Calculated distance to the site's neighbours and change in volume per atom for point defects in crystals that contain magnesium

Below are 7 point defects in crystals that contain magnesium. Their distance to the site's neighbours and change in volume per atom come from MACE-MPA-0+D3(BJ) calculations carried out in MACE.

| crystal | crystal structure | defect | mean distance to neighbours (Å) | change in volume (%) |
|---|---|---|---|---|
| MgTe | I4/mmm | Al-doped, +1.5% biaxial strain in the (001) plane, cell of 32 atoms | 2.8592 | −0.381 |
| MgZn2Cd2Te5 | Imm2 | 20% As | 2.5741 | −2.867 |
| Mg2SeS | P3m1 | As-doped, cell of 32 atoms | 2.5413 | 1.616 |
| MgZn2CdO4 | Pm | Au-doped, cell of 32 atoms | 2.4167 | 2.265 |
| MgZn5O6 | P3m1 | F-doped, cell of 36 atoms | 2.2189 | 1.665 |
| MgAl2SiO6 | P-3m1 | Au-doped, cell of 40 atoms | 2.1703 | 1.043 |
| MgWO4 | P2/c | P-doped, cell of 24 atoms | 1.7165 | 10.338 |

Comparing any two crystals, the one with the larger distance to the site's neighbours usually has the smaller change in volume per atom. For Au-doped MgZn2CdO4 and Au-doped MgAl2SiO6, the distance to the site's neighbours is 2.4167 Å and 2.1703 Å, and the change in volume per atom is 2.265 % and 1.043 %. Here the crystal with the larger distance to the site's neighbours has the larger change in volume per atom, against the tendency. Of all entries, Al-doped MgTe has the largest distance to the site's neighbours (2.8592 Å) and P-doped MgWO4 has the smallest (1.7165 Å).